Calculated minimum direct gaps of crystals that contain selenium

This table gives minimum direct gaps for 11 crystals that contain selenium. The values are not measured. They were calculated with PBEsol0, using VASP 6.6.1. The structures used here are not relaxed with the same method. They were relaxed earlier with PBEsol. Only the mean atomic mass does not come from the calculations. It is computed from the formula.

| crystal | structure | mean atomic mass (u) | minimum direct gap (eV) |
|---|---|---|---|
| NaLiSe | P4/nmm | 36.30 | 4.10 |
| KNaSe | P4/nmm | 47.02 | 3.75 |
| Si3GeAs4SeO | P1 | 55.15 | 1.90 |
| AlGaP2Se8 | C2 | 65.87 | 3.00 |
| ZnCdSeS | R3m | 72.21 | 2.79 |
| GaCuSe2 | I-42d | 72.80 | 1.90 |
| Na2Pd3Se4 | Fddd | 75.68 | 2.03 |
| Rb2Pd3Se4 | Fddd | 89.56 | 2.64 |
| MgHgSe2 | P-4m2 | 95.71 | 2.10 |
| Cd5HgTe3Se3 | Cm | 115.20 | 1.35 |
| Cd3HgTe3Se | R3m | 124.95 | 1.33 |

As a rule of thumb for this table, the larger the minimum direct gap, the lower the mean atomic mass. Not every pair of crystals follows it. Compare Rb2Pd3Se4 and Si3GeAs4SeO. Rb2Pd3Se4 has the larger minimum direct gap, 2.64 eV against 1.90 eV. Its mean atomic mass, however, is higher: 89.56 u against 55.15 u. Likewise, MgHgSe2 does not follow the tendency when set against GaCuSe2. With 2.10 eV, MgHgSe2 has the larger minimum direct gap, while GaCuSe2 has 1.90 eV. The mean atomic mass of MgHgSe2, however, is higher: 95.71 u, where GaCuSe2 has 72.80 u.